## Crystals of space group Amm2 that contain germanium, calculated density, shear modulus, formation energy and mean nearest-neighbour distance

The table lists density, shear modulus, formation energy and mean nearest-neighbour distance for 10 crystals of space group Amm2 that contain germanium, calculated with MACE-MPA-0 in MACE.

```
crystal       density (g/cm³)  shear modulus (GPa)  formation energy (eV/atom)  mean nearest-neighbour distance (Å)
NbWSi2Ge2                8.89                132.3                       -0.26                                 2.66
Nb2Mo2Si5Ge3             6.95                131.2                       -0.36                                 2.66
Ta2Mo2Si5Ge3             8.66                137.2                       -0.31                                 2.65
WMoSi2Ge2                9.24                147.8                       -0.22                                 2.62
V2Mo2Si5Ge3              6.55                136.5                       -0.34                                 2.59
CrWSi2Ge2                8.73                127.0                       -0.09                                 2.58
Ge3Pb4C                  7.74                 15.7                        0.59                                 2.53
Ti3NiPd2Ge3              7.70                 65.2                       -0.67                                 2.50
Ni5PdGe3                 9.07                 47.7                       -0.31                                 2.40
Si12GeSnC10              3.70                 96.4                       -0.01                                 1.96
```

Of all entries, WMoSi2Ge2 has the highest shear modulus, 147.8 GPa, and Ge3Pb4C the lowest shear modulus, 15.7 GPa. On the whole, mean nearest-neighbour distance follows shear modulus: the higher the shear modulus, the larger the mean nearest-neighbour distance, with exceptions. Si12GeSnC10 and Ge3Pb4C go against this: Si12GeSnC10 has the higher shear modulus (96.4 GPa against 15.7 GPa) but the smaller mean nearest-neighbour distance (1.96 Å against 2.53 Å).